**Volume per atom and formation energy for a set of crystals of three elements**

The following table gives calculated values for 10 crystals of three elements: the volume per atom and formation energy, obtained with PBEsol in GPAW. The mean atomic mass is not a result of the calculations. It follows directly from the chemical formula.

```
crystal    structure  volume per atom (Å³)  formation energy (eV/atom)  mean atomic mass (u)
Zr3TiSe8        Pmm2                25.600                     −1.1521                  79.4
InAu3Sn4       P-3m1                24.069                     −0.1486                 147.6
HfSi5Ge6       P-4m2                22.461                      0.1611                  62.9
Si4SnC            Cm                19.434                      0.4298                  40.5
Ba2PdO3         Immm                17.230                     −2.0039                  71.5
Ta3Si2Ge4       C222                15.350                     −0.3990                  98.8
Pt8Si7Ge          Pm                15.108                     −0.6858                 114.4
Ni2AuPb      Heusler                15.003                      0.1032                 130.4
NiIrGe          Amm2                13.199                     −0.1625                 107.8
GeSnO4       P-42_1m                10.759                     −1.7289                  42.6
```

With 25.600 Å³, the volume per atom of Zr3TiSe8 is the largest in the table. The volume per atom of GeSnO4, 10.759 Å³, is the smallest. No clear connection between the volume per atom and the formation energy can be read from this table. A mean volume per atom of 15.375 Å³ is found for the 5 crystals that contain germanium, against 20.267 Å³ for the remaining ones.